Films that contain nitrogen and their calculated density of states near the Fermi level and work function

For 11 films that contain nitrogen, the density of states near the Fermi level and work function listed here were obtained from calculations with r2SCAN, carried out in the unnamed code. All structures used here were first relaxed with PBE.

| crystal | crystal structure | film | DOS within 0.2 eV of the Fermi level (states/eV per atom) | work function (eV) |
|---|---|---|---|---|
| HfTi3CN3(11-20) | R3m | 7.7 Å | 0.373 | 3.12 |
| Ta5W2N7(11-20) | – | 10 Å, W at the surface | 0.398 | 4.88 |
| Ta3CN2(010) | Amm2 | 9.2 Å | 0.415 | 4.55 |
| Zr3HfNb2C3N3(10-10) | P31m | 9.5 Å | 0.419 | 3.55 |
| ZrHf3CN3(11-20) | R3m | 6.5 Å | 0.469 | 3.26 |
| ZrHf3N4(100) | Imm2 | 6.3 Å | 0.511 | 4.02 |
| ZrTiInN(11-20) | P-6m2 | 6.4 Å | 0.562 | 3.32 |
| TiNb4N5(110) | I4/mmm | 4.4 Å | 0.563 | 2.90 |
| TaWN2(100) | Imm2 | 5.8 Å | 0.590 | 4.62 |
| HfTaNb2N4(11-20) | P3m1 | 4.5 Å | 0.629 | 4.05 |
| ZrHfN(100) | Pmn2_1 | 4.9 Å | 0.877 | 3.44 |

The largest work function in the table belongs to Ta5W2N7(11-20) (4.88 eV). The smallest is that of TiNb4N5(110) (2.90 eV). For the crystals listed, knowledge of the density of states near the Fermi level gives little indication of the work function. Ta3CN2(010) and Zr3HfNb2C3N3(10-10) have nearly the same density of states near the Fermi level (0.415 states/eV per atom and 0.419 states/eV per atom) but clearly different values of work function (4.55 eV and 3.55 eV). Taking separately the 4 crystals that contain tantalum, one obtains a mean work function of 4.53 eV. The remaining crystals give 3.37 eV.